## Computed maximum atomic spin moment and maximum gap near the Fermi level for point defects in crystals that contain oxygen

The table lists the calculated maximum atomic spin moment and maximum gap near the Fermi level of 16 point defects in crystals that contain oxygen, obtained at the SCAN+rVV10 level with VASP. The calculations started from structures that had already been relaxed with r2SCAN.

<table>
<tr><th>crystal</th><th>crystal structure</th><th>defect</th><th>max. spin moment of an atom (μB)</th><th>max. gap near the Fermi level (eV)</th></tr>
<tr><td>CrIn2TeO8</td><td>Cmmm</td><td>Br-doped, cell of 24 atoms</td><td>2.69</td><td>0.81</td></tr>
<tr><td>WO3</td><td>P4/nmm</td><td>La-doped, cell of 32 atoms</td><td>0.85</td><td>1.02</td></tr>
<tr><td>TiZnO3</td><td>R3c</td><td>Cu-doped, cell of 40 atoms</td><td>0.69</td><td>1.17</td></tr>
<tr><td>Ta2O5</td><td>Cmmm</td><td>Na-doped, cell of 28 atoms</td><td>0.68</td><td>1.35</td></tr>
<tr><td>GeO2</td><td>P4_12_12</td><td>Co-doped, cell of 24 atoms</td><td>3.21</td><td>1.51</td></tr>
<tr><td>Ga2O3</td><td>C2/m</td><td>Fe-doped, cell of 40 atoms</td><td>4.15</td><td>1.98</td></tr>
<tr><td>LaNbO4</td><td>I4_1/a</td><td>Re-doped, cell of 48 atoms</td><td>1.43</td><td>2.28</td></tr>
<tr><td>LaAlO3</td><td>R-3c</td><td>Cu-doped, cell of 70 atoms</td><td>1.04</td><td>2.78</td></tr>
<tr><td>BaO</td><td>NiAs type</td><td>Rb-doped, cell of 36 atoms</td><td>0.06</td><td>2.98</td></tr>
<tr><td>Ba3V2O8</td><td>R-3m</td><td>Hf-doped, cell of 26 atoms</td><td>0.36</td><td>3.34</td></tr>
<tr><td>HfO2</td><td>P2_1/c</td><td>25% Cd</td><td>0.50</td><td>3.40</td></tr>
<tr><td>CaTaAlO5</td><td>C2/c</td><td>Cd-doped, cell of 32 atoms</td><td>0.26</td><td>3.62</td></tr>
<tr><td>Y2Si2O7</td><td>P2_1/m</td><td>Bi-doped, cell of 44 atoms</td><td>0.23</td><td>3.62</td></tr>
<tr><td>CaSnO3</td><td>R-3</td><td>12.5% Ga</td><td>0.11</td><td>3.64</td></tr>
<tr><td>ZrO2</td><td>P2_1/c</td><td>6.25% Lu</td><td>0.10</td><td>4.03</td></tr>
<tr><td>Ba2LaTaO6</td><td>R-3</td><td>Zr-doped, cell of 40 atoms</td><td>0.13</td><td>4.06</td></tr>
</table>

Crystals with a larger maximum atomic spin moment mostly had a smaller maximum gap near the Fermi level. The tendency did not hold for Fe-doped Ga2O3 and La-doped WO3. Although Fe-doped Ga2O3 had the larger maximum atomic spin moment, 4.15 μB against 0.85 μB, its maximum gap near the Fermi level was larger (1.98 eV against 1.02 eV).